### Crystals that contain tin: formation energy, mean nearest-neighbour distance and density

The following table contains formation energy, mean nearest-neighbour distance and density for 9 crystals that contain tin. The values were calculated with the unnamed plane-wave code at the r2SCAN level. The mean atomic mass is not a result of the calculations but follows directly from the formula.

| crystal | formation energy (eV/atom) | mean nearest-neighbour distance (Å) | mean atomic mass (u) | density (g/cm³) |
|---|---|---|---|---|
| MgSn2P2 (R-3m) | -0.25 | 2.690 | 64.73 | 4.81 |
| GeSn2TeSe3 (P1) | -0.25 | 2.715 | 96.37 | 5.73 |
| Mg4Si3SnN8 (P3m1) | -0.84 | 1.823 | 25.77 | 3.71 |
| Sc2SnTe (I-42d) | -0.53 | 2.832 | 84.06 | 3.89 |
| Cr6GeSn (P-6m2) | 0.40 | 2.459 | 62.91 | 8.00 |
| SnO2 (fluorite) | -1.59 | 2.194 | 50.24 | 7.69 |
| Ag2AuPdSn2 (P4/nmm) | -0.14 | 2.752 | 126.09 | 10.77 |
| SnSb (Pmna) | 0.15 | 3.080 | 120.23 | 7.04 |
| InSn3 (I4/mmm) | 0.17 | 3.311 | 117.74 | 7.23 |

Among the crystals listed, InSn3 has the largest mean nearest-neighbour distance, at 3.311 Å, and Mg4Si3SnN8 the smallest, at 1.823 Å. Where the mean atomic mass is higher, the mean nearest-neighbour distance is, as a rule, larger too. This tendency is not followed by Ag2AuPdSn2 and InSn3. Although Ag2AuPdSn2 has the higher mean atomic mass (126.09 u against 117.74 u), its mean nearest-neighbour distance is smaller (2.752 Å against 3.311 Å).